Band gaps of crystals of space group Fmm2 that contain selenium

Calculations with LAK in VASP provide the band gaps of 9 crystals of space group Fmm2 that contain selenium, which are given in the table below. The calculations use structures that had previously been relaxed with PBEsol. Of the quantities listed, only the mean atomic mass is obtained from the formula rather than from the calculations.

| crystal | band gap (eV) | mean atomic mass (u) |
|---|---|---|
| Ga2Tl2Te3Se | 0.836 | 126 |
| Cs2Pt3Se2S2 | 1.741 | 119 |
| Ga2In2Te3Se | 0.000 | 104 |
| Ga2Ag2Te3Se | 0.000 | 102 |
| Na2Ga2Te3Se | 0.911 | 81 |
| Ga2Ag2SeS3 | 1.253 | 66 |
| MgZn3Se2S2 | 2.942 | 55 |
| Mg3ZnSe2S2 | 3.545 | 45 |
| Na3PSe2S2 | 2.189 | 40 |

A tendency can be seen in the table: a larger band gap mostly comes with a lower mean atomic mass. Not every pair follows this pattern. For Cs2Pt3Se2S2 the band gap is 1.741 eV and for Ga2Ag2Te3Se it is 0.000 eV, so Cs2Pt3Se2S2 has the larger band gap, yet the mean atomic mass of Cs2Pt3Se2S2, 119 u, is higher than the 102 u of Ga2Ag2Te3Se. For the 5 crystals that contain gallium, the band gap averages 0.600 eV, against 2.604 eV for the other crystals.

Whether all of these crystals can actually be made is not shown by calculations of this kind, and some of them exist only on paper.